### Calculated volume per atom and shortest interatomic distance for crystals of two elements

The table lists volume per atom and shortest interatomic distance for 15 crystals of two elements. All values were calculated with PBEsol in the unnamed plane-wave code.

```
crystal     structure  volume per atom (Å³)  shortest distance (Å)
OsO2           rutile                 10.52                   1.95
Ta2N            P-3m1                 12.89                   2.15
CeO2        CdI2 type                 15.92                   2.25
TiSi             Pnma                 14.50                   2.39
PbF2          anatase                 23.17                   2.43
TaAs2            C2/m                 17.64                   2.44
TaSe2          rutile                 22.61                   2.52
Zr2Ni          I4/mcm                 17.69                   2.57
ZrGe2            Cmcm                 17.76                   2.59
SnS          GeS type                 22.17                   2.61
ScAs        rock salt                 19.80                   2.71
Sn4Pt            Ccce                 23.48                   2.79
InSb        rock salt                 27.47                   3.02
K2Se     antifluorite                 36.72                   3.29
SrBi3      Cu3Au type                 30.99                   3.53
```

The volume per atom and the shortest interatomic distance tend to rise together. One exception involves PbF2 and ZrGe2. Of the two, PbF2 has the larger volume per atom, 23.17 Å³ to 17.76 Å³. Its shortest interatomic distance, at 2.43 Å, is smaller than the 2.59 Å of ZrGe2. TaSe2 likewise runs against the tendency when compared with ScAs. The volume per atom of TaSe2 is 22.61 Å³, which is larger than the 19.80 Å³ of ScAs. Its shortest interatomic distance, however, is 2.52 Å and thus smaller than 2.71 Å. The largest volume per atom belongs to K2Se. The smallest belongs to OsO2.